## Longitudinal speed of sound, Young's modulus and lattice parameter a of crystals of space group P6_3mc that contain carbon

We start from a table of 10 crystals of space group P6_3mc that contain carbon. The columns give the longitudinal speed of sound, Young's modulus and lattice parameter a, which were obtained from PBEsol calculations run in the unnamed plane-wave code.

```
crystal     longitudinal speed of sound (km/s)  Young's modulus (GPa)   a (Å)
YGaCO                                    7.003                 235.73  3.4545
YInCO                                    6.067                 181.30  3.5824
GeC                                      8.107                 358.80  3.2244
CuSeCN                                   4.322                  41.01  3.9849
TiAlMoC                                  7.777                 311.30  3.0033
YAlCO                                    8.134                 255.27  3.4256
Zr2Mo2SiC3                               7.722                 360.07  3.1739
YScCO                                    7.161                 169.31  3.5143
WSiC2                                    6.765                 295.42  3.0860
TaAlMoC                                  6.269                 324.61  3.0430
```

Here the two properties run against each other: where the Young's modulus is higher, the lattice parameter a is usually smaller. Compare Zr2Mo2SiC3 and TiAlMoC. Zr2Mo2SiC3 has the higher Young's modulus, 360.07 GPa against 311.30 GPa. But its lattice parameter a, 3.1739 Å, is larger than the 3.0033 Å of TiAlMoC.